Crystals of space group Imm2 that contain phosphorus compared by mean nearest-neighbour distance and formation energy

For 17 crystals of space group Imm2 that contain phosphorus we calculated the mean nearest-neighbour distance and formation energy with PET-OMAD-S+D3(BJ), running UPET, and the results are summarised below. Unlike the other columns, the mean atomic mass comes straight from the formula rather than from the calculations. Calculations of this kind do not show whether all of these crystals can be made, and some exist only on paper.

\begin{tabular}{lrrr}
\hline
crystal & mean atomic mass (u) & mean nearest-neighbour distance (Å) & formation energy (eV/atom) \\
\hline
In3SbAsP & 95.35 & 2.609 & -0.0645 \\
In3As2P & 87.55 & 2.552 & -0.1336 \\
Al2In5As6P & 79.18 & 2.532 & -0.1856 \\
Ga3SbAsP & 72.80 & 2.427 & -0.2017 \\
GaIn2AsP2 & 72.71 & 2.413 & -0.2017 \\
Ga2In3AsP4 & 68.27 & 2.431 & -0.2075 \\
GaIn2P3 & 65.38 & 2.398 & -0.2164 \\
Al3In2As4P & 64.12 & 2.451 & -0.2719 \\
Al3Sb2P & 59.24 & 2.448 & -0.1639 \\
Ga5As2P3 & 59.14 & 2.347 & -0.3300 \\
Ga3AsP2 & 57.67 & 2.344 & -0.3386 \\
Al3SbAsP & 51.43 & 2.440 & -0.2645 \\
Al3In2P5 & 46.55 & 2.376 & -0.3589 \\
Ga4PN3 & 43.99 & 1.959 & -0.1399 \\
Al2InP3 & 43.62 & 2.370 & -0.3897 \\
Al4GaP5 & 33.25 & 2.344 & -0.4828 \\
B4PN3 & 14.53 & 1.508 & -0.5529 \\
\hline
\end{tabular}

The formation energy ranges from −0.5529 eV/atom for B4PN3 to −0.0645 eV/atom for In3SbAsP. In most cases a crystal with a higher mean atomic mass also has a higher formation energy. One exception is GaIn2P3, whose mean atomic mass of 65.38 u is higher than the 43.99 u of Ga4PN3, whilst its formation energy, −0.2164 eV/atom, is lower than −0.1399 eV/atom.